Calculated maximum atomic spin moment and work function of films that contain titanium

The table below gives the maximum atomic spin moment and work function of 6 films that contain titanium, calculated with optB86b-vdW in VASP. The calculations used crystal structures that had previously been relaxed with PBEsol.

```
crystal        crystal structure                     film  max. spin moment of an atom (μB)  work function (eV)
Ti2Al7(311)                    –  11 Å, Ti at the surface                              0.57                3.80
Ti2In4Cd(100)                  –  10 Å, Cd at the surface                              0.97                4.12
ZrTiCu(001)                    –  11 Å, Ti at the surface                              1.05                3.97
ZrTiAg(001)                    –  12 Å, Ti at the surface                              1.24                4.11
TiVNiGe(100)              Pmn2_1                    6.3 Å                              1.56                4.56
Ti2CrN3(010)                Immm                    8.3 Å                              2.58                3.60
```

Across these crystals, the maximum atomic spin moment and the work function vary without any clear relation to each other. The largest maximum atomic spin moment belongs to Ti2CrN3(010) (2.58 μB), and the smallest maximum atomic spin moment to Ti2Al7(311) (0.57 μB).